### Maximum zone-centre phonon frequency without LO shift, effective hole mass and minimum optical phonon frequency of crystals that contain phosphorus

The maximum zone-centre phonon frequency without LO shift, effective hole mass and minimum optical phonon frequency given here for 8 crystals that contain phosphorus come from PBE calculations in the unnamed plane-wave code.

```
crystal     structure  max. phonon at Γ, no LO shift (cm⁻¹)  hole mass (mₑ)  min. optical phonon at Γ (cm⁻¹)
Ti2GaNi2P         R3m                                   313             0.9                            138.5
Al3As2P          Imm2                                   408             0.3                             96.5
Al5AsP4          Imm2                                   436             0.4                             90.4
Al2Ga3AsP4        R3m                                   439             0.2                             50.1
AsPS4             I-4                                   492             0.7                             18.1
Al4P3N            R3m                                   668             0.4                             83.7
GaBP2            P3m1                                   696             0.3                            120.0
PbP2H5CI3        Amm2                                  3080             0.8                           -762.2
```

The effective hole mass is largest for Ti2GaNi2P and smallest for Al2Ga3AsP4, at 0.9 mₑ and 0.2 mₑ. Knowing the minimum optical phonon frequency says little here about the effective hole mass. Averaged over the 4 crystals that contain aluminium, the effective hole mass is 0.3 mₑ. Over the others it is 0.7 mₑ. Negative entries in the phonon table denote imaginary frequencies. Their presence shows that the structure is not stable in this form.